**Results for crystals that contain magnesium, band gap, mean nearest-neighbour distance and density**

Below are band gap, mean nearest-neighbour distance and density for 16 crystals that contain magnesium. Every value comes from r2SCAN calculations done in VASP 6.6.1.

```json
[
  {"crystal": "Mg5Pb (R32)", "band gap (eV)": 0.00, "mean nearest-neighbour distance (Å)": 3.190, "density (g/cm³)": 3.9},
  {"crystal": "Mg3Sn (Cu3Au type)", "band gap (eV)": 0.00, "mean nearest-neighbour distance (Å)": 3.144, "density (g/cm³)": 3.6},
  {"crystal": "MgCd (P4/mmm)", "band gap (eV)": 0.00, "mean nearest-neighbour distance (Å)": 3.028, "density (g/cm³)": 5.4},
  {"crystal": "Mg5Au (R32)", "band gap (eV)": 0.00, "mean nearest-neighbour distance (Å)": 3.006, "density (g/cm³)": 4.4},
  {"crystal": "MgIn4CdTe8 (F-43m)", "band gap (eV)": 0.46, "mean nearest-neighbour distance (Å)": 2.876, "density (g/cm³)": 5.8},
  {"crystal": "Mg3CdTe2Se2 (Pmmm)", "band gap (eV)": 0.61, "mean nearest-neighbour distance (Å)": 2.862, "density (g/cm³)": 5.2},
  {"crystal": "MgCd2Te3 (I-4m2)", "band gap (eV)": 1.70, "mean nearest-neighbour distance (Å)": 2.817, "density (g/cm³)": 5.0},
  {"crystal": "Mg3Ag2P2S (P4/mmm)", "band gap (eV)": 0.00, "mean nearest-neighbour distance (Å)": 2.636, "density (g/cm³)": 4.4},
  {"crystal": "MgSnAs2 (I-42d)", "band gap (eV)": 0.97, "mean nearest-neighbour distance (Å)": 2.618, "density (g/cm³)": 4.4},
  {"crystal": "MgCu2 (I4/mmm)", "band gap (eV)": 0.00, "mean nearest-neighbour distance (Å)": 2.551, "density (g/cm³)": 6.1},
  {"crystal": "Mg3CdTeS3 (P3m1)", "band gap (eV)": 1.48, "mean nearest-neighbour distance (Å)": 2.505, "density (g/cm³)": 3.3},
  {"crystal": "MgMn4S6 (R-3)", "band gap (eV)": 0.00, "mean nearest-neighbour distance (Å)": 2.449, "density (g/cm³)": 3.7},
  {"crystal": "MgCd7O8 (Cm)", "band gap (eV)": 0.49, "mean nearest-neighbour distance (Å)": 2.126, "density (g/cm³)": 6.2},
  {"crystal": "Mg3ZnO4 (P3m1)", "band gap (eV)": 2.69, "mean nearest-neighbour distance (Å)": 1.970, "density (g/cm³)": 3.6},
  {"crystal": "Mg2SiGeO6 (C2/m)", "band gap (eV)": 4.52, "mean nearest-neighbour distance (Å)": 1.871, "density (g/cm³)": 4.7},
  {"crystal": "Mg2C3 (C2/m)", "band gap (eV)": 1.86, "mean nearest-neighbour distance (Å)": 1.687, "density (g/cm³)": 2.6}
]
```

There is a general tendency for a larger mean nearest-neighbour distance to come with a smaller band gap. Compared with MgMn4S6, Mg3CdTe2Se2 has a larger mean nearest-neighbour distance, 2.862 Å against 2.449 Å, and nevertheless a larger band gap, 0.61 eV against 0.00 eV. The 3 crystals that contain oxygen have a mean band gap of 2.57 eV, against 0.54 eV for the rest.